## Computed density of states near the Fermi level and work function for films that contain germanium

The table covers 6 films that contain germanium. Their density of states near the Fermi level and work function were obtained from calculations with optB88-vdW in SIESTA 5.4.2. Before these calculations, all structures were relaxed with r2SCAN.

| crystal | crystal structure | film | DOS within 0.2 eV of the Fermi level (states/eV per atom) | work function (eV) |
|---|---|---|---|---|
| TiGe2(001) | Fddd | 13.1 Å | 0.72 | 4.13 |
| YPd2Ge2(100) | I4/mmm | 8.4 Å | 0.60 | 4.20 |
| SrPd2Ge2(100) | I4/mmm | 8.7 Å | 0.60 | 3.62 |
| CoIrSiGe(100) | P2_1 | 18.4 Å | 0.58 | 4.55 |
| NiPdGe2(010) | Pmc2_1 | 12.0 Å | 0.47 | 4.33 |
| Ge3Sn2C(11-20) | P3m1 | 5.9 Å | 0.46 | 4.49 |

Of all entries, the density of states near the Fermi level is highest for TiGe2(001), at 0.72 states/eV per atom, and lowest for Ge3Sn2C(11-20), at 0.46 states/eV per atom. A higher density of states near the Fermi level mostly goes with a smaller work function. Compare TiGe2(001) and SrPd2Ge2(100): density of states near the Fermi level 0.72 states/eV per atom and 0.60 states/eV per atom, work function 4.13 eV and 3.62 eV. Despite the higher density of states near the Fermi level, TiGe2(001) has the larger work function.